## Substitution energy and change in volume per atom of point defects in crystals that contain molybdenum

We calculated the substitution energy and change in volume per atom of 8 point defects in crystals that contain molybdenum with PBE+D3(BJ), using the unnamed code. The results are shown in the table below.

```
crystal	crystal structure	defect	substitution energy (eV)	change in volume (%)
Mo4TeSe4S3	Cm	Sb-doped, cell of 24 atoms	1.9	1.0
TaMo3S8	P-6m2	Re-doped, cell of 36 atoms	1.5	-0.8
W3MoTe4S4	Pm	P-doped, cell of 24 atoms	1.1	-1.2
W2Mo2Te5Se3	Pm	Bi-doped, cell of 24 atoms	1.0	0.0
WMoTe4	P2_1/m	Bi-doped, cell of 24 atoms	1.0	-0.4
WMo2SnTe8	Pm	Sb-doped, cell of 24 atoms	0.5	-1.1
Mo4Te3S5	P3m1	Se-doped, cell of 48 atoms	0.4	0.4
VMo3S8	Imm2	W-doped, cell of 24 atoms	0.1	0.2
```

Among these crystals, the change in volume per atom is largest for Sb-doped Mo4TeSe4S3, where it reaches 1.0 %. It is smallest for P-doped W3MoTe4S4, at −1.2 %. If we compare the change in volume per atom with the substitution energy, no clear pattern appears. Knowing one of them here does not tell us much about the other. The defects here are neutral, and their energies are given for atoms exchanged with the pure elements.